### Oxygen vacancies compared by maximum shift of a host atom, gap between filled and empty levels and outward shift of the neighbours

We calculated the maximum shift of a host atom, gap between filled and empty levels and outward shift of the neighbours of 9 oxygen vacancies with PBEsol, running the calculations in VASP 6.6.1. The table gathers the results.

```
crystal    crystal structure                                                                              defect  max. shift of a host atom (Å)  gap between filled and empty levels (eV)  mean outward shift of neighbours (Å)
WO3                   P4/mmm  O vacancy (site 2 of 2), −0.5% biaxial strain in the (001) plane, cell of 31 atoms                          0.169                                       0.0                                 0.156
AlGaIn2O4              P-3m1                                          O vacancy (next to 3 Ga), cell of 31 atoms                          0.254                                       0.0                                 0.042
La5YO9                    Cm                                           O vacancy (site 9 of 9), cell of 29 atoms                          0.073                                       0.5                                 0.011
ZrTiO4                P2_1/m                                           O vacancy (site 1 of 4), cell of 23 atoms                          0.189                                       0.5                                −0.020
Si3GeO8                 Pmmm                                           O vacancy (site 2 of 4), cell of 35 atoms                          0.066                                       2.8                                −0.027
Ti3Zn2O8                R-3m                                           O vacancy (4-fold site), cell of 25 atoms                          0.374                                       0.9                                −0.077
AlGa3O6                   Cm                                           O vacancy (site 1 of 6), cell of 29 atoms                          0.251                                       2.6                                −0.119
SiO2                      P1                                           O vacancy (site 6 of 8), cell of 23 atoms                          0.313                                       5.2                                −0.179
AlHO2                 Pmn2_1                                           O vacancy (site 2 of 2), cell of 31 atoms                          1.177                                       6.2                                −1.176
```

In this table, outward shift of the neighbours and gap between filled and empty levels tend to pull against each other, with a larger outward shift of the neighbours in most cases pairing with a smaller gap between filled and empty levels. Not every pair follows this rule. The O vacancy in Si3GeO8 has a larger outward shift of the neighbours than the O vacancy in Ti3Zn2O8 (−0.027 Å against −0.077 Å), yet its gap between filled and empty levels is larger: 2.8 eV against 0.9 eV. Start by finding the ends of the range. The O vacancy in WO3 has the largest outward shift of the neighbours in the table, 0.156 Å, and the O vacancy in AlHO2 has the smallest outward shift of the neighbours, −1.176 Å.